For 10 crystals of two elements I calculated the density, elastic constant C11, elastic constant C12 and elastic constant C33 with PET-MAD-S 1.6+D3(BJ) in UPET 0.3.1. The results are in the table that follows.

```
crystal  structure  density (g/cm³)  C11 (GPa)  C12 (GPa)  C33 (GPa)
HfO2      P4_2/nmc            10.57     405.04      238.2     331.88
RbN3        P4/mmm             2.77      31.45        9.0      74.01
HfSe2    CdI2 type             7.42     116.70       22.6      62.22
MoS2           R3m             4.97     241.64       72.1      50.43
WO2       P6_3/mmc            10.15     463.28      131.4      47.03
SnSe2    CdI2 type             5.87     106.69       39.5      37.94
WSe2      P6_3/mmc             9.09     186.34       39.2      32.31
AuI       P4_2/ncm             8.51      34.91       11.6      30.41
AuBr      P4_2/ncm             8.41      30.42       20.9      28.39
MgCl2         R-3m             2.38      78.37       18.4      23.45
```

The elastic constant C12 ranges from 9.0 GPa for RbN3 to 238.2 GPa for HfO2. Sorting the table by elastic constant C12 puts most crystals in a similar order by elastic constant C11, so a higher elastic constant C12 usually means a higher elastic constant C11. I find that AuBr and AuI break the tendency. AuBr has the higher elastic constant C12 (20.9 GPa to 11.6 GPa), while its elastic constant C11, 30.42 GPa, is lower than that of AuI, 34.91 GPa.